# Computed band gaps, crystals of space group Cc

This table gives calculated band gaps of 11 crystals of space group Cc. The calculations were done with HSE06@PBE in GPAW. Before these calculations, the structures were relaxed with PBE. Mean atomic mass follows from the formula alone and is not a result of the calculations.

```
crystal   band gap (eV)  mean atomic mass (u)
AlIn2As3           0.78                  80.2
Cd3TeSeS           1.27                  96.0
YInTe3             1.29                 117.3
Cd3Se2S            1.43                  87.9
AlGa2N3            3.59                  34.7
Al2S3              3.90                  30.0
BaLiB3S6           3.90                  33.6
Si5GeN8            5.60                  23.2
HfCO4              6.29                  42.4
SiO2               7.36                  20.0
AlP3O9             7.65                  20.3
```

At 7.65 eV, the band gap of AlP3O9 is the largest in the table. At 0.78 eV, that of AlIn2As3 is the smallest. Mean atomic mass and band gap mostly change in opposite directions, with higher mean atomic masses going along with smaller band gaps.

The trend does not always hold. HfCO4 has a higher mean atomic mass than Al2S3 (42.4 u against 30.0 u), yet its band gap is larger: 6.29 eV compared with 3.90 eV. YInTe3 and AlIn2As3 also run against the trend. The mean atomic mass of YInTe3 is higher (117.3 u against 80.2 u), but the band gap of YInTe3, 1.29 eV, is larger than the 0.78 eV found for AlIn2As3. Splitting the table by whether the crystals contain oxygen gives a mean band gap of 7.10 eV for those 3 and 2.72 eV for the others.